Below you will find 16 films with (11-20) faces, together with their density of states near the Fermi level and work function. These numbers were calculated using the unnamed code and HSE06. Note for beginners: the structures were not relaxed with the same method. That step was done beforehand with r2SCAN.

| crystal | crystal structure | film | DOS within 0.2 eV of the Fermi level (states/eV per atom) | work function (eV) |
|---|---|---|---|---|
| MgSc2N(11-20) | P6_3/mmc | 6.4 Å | 0.713 | 3.1 |
| Sc3S2(11-20) | R-3m | 5.3 Å | 0.705 | 3.0 |
| Sc4GaPt3(11-20) | R-3m | 4.6 Å | 0.578 | 3.6 |
| ScTe(11-20) | NiAs type | 14.1 Å | 0.508 | 3.3 |
| Ta2AlC(11-20) | P6_3/mmc | 7.7 Å | 0.477 | 3.7 |
| Zr2S(11-20) | CdI2 type | 10.6 Å | 0.471 | 3.2 |
| BaPdAs(11-20) | P-6m2 | 6.5 Å | 0.441 | 2.9 |
| Ta2N(11-20) | P-31m | 10.5 Å | 0.407 | 3.9 |
| TiSe(11-20) | NiAs type | 8.4 Å | 0.388 | 3.7 |
| NbGe2(11-20) | P6_222 | 10.7 Å | 0.370 | 4.1 |
| VGe2(11-20) | P6_222 | 6.3 Å | 0.321 | 4.1 |
| Al3Cu3Ag(11-20) | R3m | 6.9 Å | 0.289 | 4.1 |
| Ti2CoNi2Si4(11-20) | P3m1 | 5.8 Å | 0.263 | 4.4 |
| Hf4BiAsP2(11-20) | P-6m2 | 5.6 Å | 0.216 | 4.0 |
| Si5C3(11-20) | P3m1 | 7.9 Å | 0.193 | 4.9 |
| Sc2BiP(11-20) | P6_3/mmc | 7.6 Å | 0.089 | 4.1 |

The largest work function in this table is that of Si5C3(11-20), 4.9 eV, while the smallest is that of BaPdAs(11-20), 2.9 eV. In most cases, a crystal whose work function is larger has a lower density of states near the Fermi level.

Compare Sc4GaPt3(11-20) with BaPdAs(11-20). Although Sc4GaPt3(11-20) has the larger work function of the two (3.6 eV and 2.9 eV), its density of states near the Fermi level of 0.578 states/eV per atom is higher than the 0.441 states/eV per atom of BaPdAs(11-20). NbGe2(11-20) and Hf4BiAsP2(11-20) form another exception: NbGe2(11-20) has the larger work function (4.1 eV against 4.0 eV), yet its density of states near the Fermi level of 0.370 states/eV per atom is higher than that of Hf4BiAsP2(11-20), which is 0.216 states/eV per atom. If we pick out the 5 crystals that contain scandium, their average work function is 3.4 eV. For the others, it is 3.9 eV.